## Mean nearest-neighbour distance and minimum direct gap of crystals that contain zirconium

This record gives calculated mean nearest-neighbour distance and minimum direct gap for 8 crystals that contain zirconium. The calculations were run in SIESTA with vdW-DF-cx.

```
crystal     structure  mean nearest-neighbour distance (Å)  minimum direct gap (eV)
ZrHfO4         P2_1/m                                 2.07                     4.21
ZrSnPb2O6        Pmm2                                 2.15                     2.06
ZrTiPb2O6        P4mm                                 2.07                     2.70
Ba3ZrSn2O9       Cmmm                                 2.25                     2.00
ZrHf2S6           R-3                                 2.54                     1.40
NaLaZr2O6        Amm2                                 2.16                     3.38
ZrPCl           P-4m2                                 2.62                     0.66
ZrNCl            R-3m                                 2.33                     2.08
```

Crystals with a larger mean nearest-neighbour distance generally had a smaller minimum direct gap. The trend did not hold for NaLaZr2O6 compared with ZrSnPb2O6. Although NaLaZr2O6 had the larger mean nearest-neighbour distance (2.16 Å versus 2.15 Å), its minimum direct gap (3.38 eV) was larger than that of ZrSnPb2O6 (2.06 eV).

It was not determined here whether each crystal could actually be produced. Some existed only as calculated structures.